## Static permittivity and volume per atom of crystals of space group P1 that contain oxygen

Listed are 14 crystals of space group P1 that contain oxygen and their static permittivity and volume per atom. The calculations used r2SCAN and were carried out in the unnamed plane-wave code. The mean atomic mass comes from the formula alone, not from the calculations.

```
crystal	mean atomic mass (u)	static relative permittivity	volume per atom (Å³)
Na2H6SeSO10	16	5	11.082
Si3GeN4O2	24	6	12.300
Ag2H6SeSO10	25	7	11.633
ZrSi3Ge2O12	28	6	13.982
ScGaSiGeO7	30	11	11.261
Ti3GeN4O2	30	10	15.843
Si2GeSnO8	31	5	15.152
TiSiGeSnO8	33	5	18.296
SiGe3N4O2	33	7	13.272
TiGe3N4O2	35	8	14.569
KNaLi6Pb2O8	36	12	11.939
Ge3Se4O2	63	10	23.265
CsK3Tl4O4	94	10	25.175
Cs3KTl4O4	110	10	27.730
```

The volume per atom is largest for Cs3KTl4O4, at 27.730 Å³, and smallest for Na2H6SeSO10, at 11.082 Å³. There is a broad trend in the table. A higher mean atomic mass tends to go with a larger volume per atom, though not in every case.

KNaLi6Pb2O8 and Ti3GeN4O2 go against this. Although KNaLi6Pb2O8 has the higher mean atomic mass of the two (36 u and 30 u), its volume per atom of 11.939 Å³ is smaller than the 15.843 Å³ of Ti3GeN4O2. Splitting the table helps here. The 3 crystals that contain potassium have a mean volume per atom of 21.615 Å³, the others one of 14.605 Å³.